# Calculated band gap and volume per atom of crystals that contain arsenic

Calculated with PBE in SIESTA 5.4.2, the band gap and volume per atom of 10 crystals that contain arsenic are set out below. Mean atomic masses are taken from the formulae and do not come from the calculations.

```
crystal      structure  mean atomic mass (u)  band gap (eV)  volume per atom (Å³)
Ga3AsP2          P-4m2                    58            1.0                  22.2
Al4SbAsP2         Amm2                    46            0.5                  24.0
Al3BiAs2         I-4m2                    73            0.4                  26.8
K2Be2BiAs        P-6m2                    63            0.3                  26.1
Al2AsP              Cm                    40            1.5                  22.5
NaBeAs        P6_3/mmc                    36            1.4                  19.0
Al3Ga4As4P3        R3m                    54            1.0                  22.7
In2AsN             R3m                    80            0.0                  22.9
MoAs              Pnma                    85            0.0                  16.7
YSc2InAs4       I4/mmm                    74            0.0                  22.9
```

Crystals with a larger band gap tend to have a lower mean atomic mass. Ga3AsP2 is an exception: its band gap is larger than that of Al4SbAsP2 (1.0 eV against 0.5 eV), yet its mean atomic mass is higher (58 u against 46 u). Taking the 4 crystals that contain phosphorus separately gives a mean band gap of 1.0 eV, while the remaining crystals average 0.3 eV.